**Calculated outward shift of the neighbours and density of states near the Fermi level for sulfur vacancies in crystals that contain sulfur**

Below you will find 14 sulfur vacancies in crystals that contain sulfur, each with its outward shift of the neighbours and density of states near the Fermi level as calculated in the unnamed code with rVV10.

```
crystal     crystal structure                                              defect  mean outward shift of neighbours (Å)  DOS within 0.4 eV of the Fermi level (states/eV per atom)
NbWSeS3                    Cm           S vacancy (site 6 of 6), cell of 23 atoms                                −0.147                                                      0.420
TaSn4S10                P-3m1           S vacancy (site 3 of 5), cell of 44 atoms                                −0.049                                                      0.274
ReMo3TeS7                P3m1           S vacancy (site 5 of 7), cell of 35 atoms                                −0.021                                                      0.263
TaWSeS3                  P3m1           S vacancy (site 2 of 6), cell of 35 atoms                                −0.013                                                      0.414
Pt5Se8S2                   Cm           S vacancy (site 1 of 2), cell of 29 atoms                                 0.009                                                      0.289
Hf2TaSnS8                P3m1           S vacancy (site 7 of 8), cell of 47 atoms                                 0.021                                                      0.325
Zr3PtTe4S4                 Pm           S vacancy (site 3 of 4), cell of 23 atoms                                 0.057                                                      0.385
TaWMoS6                  P3m1           S vacancy (site 1 of 6), cell of 35 atoms                                 0.153                                                      0.172
GaNiS2Br2                Pmm2           S vacancy (site 2 of 2), cell of 23 atoms                                 0.163                                                      0.371
TaS2                      R3m           S vacancy (site 2 of 4), cell of 23 atoms                                 0.187                                                      0.436
Ta2W2TeS7                P3m1           S vacancy (site 5 of 7), cell of 35 atoms                                 0.208                                                      0.342
VPtSnS6                    Cm  S vacancy (next to 2 Sn and 1 V), cell of 26 atoms                                 0.214                                                      0.368
Nb2Sn2SeS7               P3m1           S vacancy (site 6 of 7), cell of 35 atoms                                 0.383                                                      0.363
Hf2Te3S                  C2/m                         S vacancy, cell of 35 atoms                                 0.448                                                      0.334
```

In this table the density of states near the Fermi level and the outward shift of the neighbours show no clear relation to each other. The S vacancy in TaS2 has the highest density of states near the Fermi level in the table, at 0.436 states/eV per atom. The lowest density of states near the Fermi level belongs to the S vacancy in TaWMoS6, at 0.172 states/eV per atom.